### Data on transverse speed of sound and mean nearest-neighbour distance for crystals of space group P-43m

The table below holds the transverse speed of sound and mean nearest-neighbour distance of 16 crystals of space group P-43m, obtained from SevenNet-l3i5 calculations performed in SevenNet 0.13.0.

\begin{tabular}{lrr}
\hline
crystal & transverse speed of sound (km/s) & mean nearest-neighbour distance (Å) \\
\hline
Rb4MoS4 & 1.036 & 2.80 \\
AlIn3Bi4 & 1.167 & 2.88 \\
Pt4Si5Ge3 & 1.196 & 2.52 \\
Cd4Te3Se & 1.507 & 2.78 \\
Cd4TeSe3 & 1.546 & 2.72 \\
Ga3InSb4 & 1.746 & 2.71 \\
Y4NiPt3Sb4 & 2.046 & 2.81 \\
Be3CdTe4 & 2.058 & 2.54 \\
Mn8Ru4Si3Ge & 2.240 & 2.51 \\
V4Co4Si3Ge & 2.529 & 2.36 \\
Y3GaN4 & 2.666 & 2.14 \\
GaIn3N4 & 2.935 & 2.07 \\
Ti3SiC4 & 3.014 & 1.98 \\
AlIn3N4 & 3.130 & 2.02 \\
Si4GeC3 & 4.562 & 2.00 \\
GaAl3N4 & 5.206 & 1.91 \\
\hline
\end{tabular}

A higher transverse speed of sound mostly goes with a smaller mean nearest-neighbour distance. The trend does not hold for Y4NiPt3Sb4 and Pt4Si5Ge3. Although the transverse speed of sound of Y4NiPt3Sb4 is higher (2.046 km/s versus 1.196 km/s), its mean nearest-neighbour distance, 2.81 Å, is larger than that of Pt4Si5Ge3, 2.52 Å. Averaged over the 4 crystals that contain nitrogen, the transverse speed of sound is 3.484 km/s. The remaining crystals average 2.054 km/s.